### A survey of crystals of space group R3m that contain arsenic: computed band gaps

The following table reports calculated values of the band gaps for 6 crystals of space group R3m that contain arsenic, obtained at the AK13 level in VASP 6.6.1. Before these calculations, all structures were relaxed using r2SCAN. The column of mean atomic masses derives from the formulas and not from the calculations.

<table>
<tr><th>crystal</th><th>band gap (eV)</th><th>mean atomic mass (u)</th></tr>
<tr><td>B7Sb2As2P3</td><td>0.9</td><td>40</td></tr>
<tr><td>Al7Sb2As2P3</td><td>1.4</td><td>48</td></tr>
<tr><td>Ga3B2As5</td><td>0.4</td><td>61</td></tr>
<tr><td>Ga7Sb2As2P3</td><td>0.3</td><td>70</td></tr>
<tr><td>AlGa3InAs5</td><td>1.0</td><td>73</td></tr>
<tr><td>AlGaIn2As4</td><td>0.9</td><td>78</td></tr>
</table>

Of the crystals in the table, Al7Sb2As2P3 has the largest band gap, at 1.4 eV, while Ga7Sb2As2P3 has the smallest, at 0.3 eV. The band gaps do not follow the mean atomic masses in any recognisable way across these crystals. The 3 crystals that contain aluminium have a mean band gap of 1.1 eV, compared with 0.5 eV for the remainder.